### Table of electron affinity, band gap and ionisation energy, films that contain oxygen

The following table contains the electron affinity, band gap and ionisation energy of 15 films that contain oxygen. All values are calculated, using LDA in CP2K 2026.2. The crystal structures were relaxed beforehand with r2SCAN.

```
crystal,crystal structure,film,electron affinity (eV),band gap (eV),ionisation energy (eV)
LaSO(110),Cmce,10.7 Å,2.03,1.690,3.723
LaCuSO(100),P4/nmm,7.9 Å,2.51,1.657,4.167
LaCO(010),C2/m,5.9 Å,1.79,2.704,4.496
MnSeO3(100),Pnma,9.0 Å,4.56,0.944,5.500
ZrO2(110),I4_1/amd,4.2 Å,2.98,2.655,5.639
MgO(10-10),wurtzite,5.7 Å,2.96,2.741,5.702
GaAgO2(11-20),R-3m,6.0 Å,5.02,0.783,5.808
MgZnO2(010),Cm,8.2 Å,3.97,1.960,5.934
La2ZnNiO6(11-20),R-3,5.5 Å,6.04,0.223,6.267
CaTiO3(001),Pnma,10.7 Å,3.88,2.583,6.460
AlInO3(11-20),R3m,6.5 Å,5.24,1.548,6.784
NaNiO2(100),C2/m,5.0 Å,6.58,0.210,6.788
NaSbO3(11-20),R-3,10.7 Å,5.17,1.967,7.138
CaMoO4(001),I4_1/a,11.3 Å,4.47,3.253,7.728
NaIO4(001),I4_1/a,11.4 Å,5.96,2.395,8.359
```

Of the crystals in the table, NaIO4(001) has the highest ionisation energy (8.359 eV) and LaSO(110) the lowest (3.723 eV). A higher ionisation energy generally goes together with a larger electron affinity in this table. Comparing CaMoO4(001) with La2ZnNiO6(11-20) gives a counterexample. The ionisation energy is higher for CaMoO4(001) (7.728 eV against 6.267 eV), while the electron affinity is smaller (4.47 eV against 6.04 eV). Taking the 4 crystals that contain lanthanum as a group gives a mean ionisation energy of 4.663 eV, compared with 6.531 eV for the rest of the table.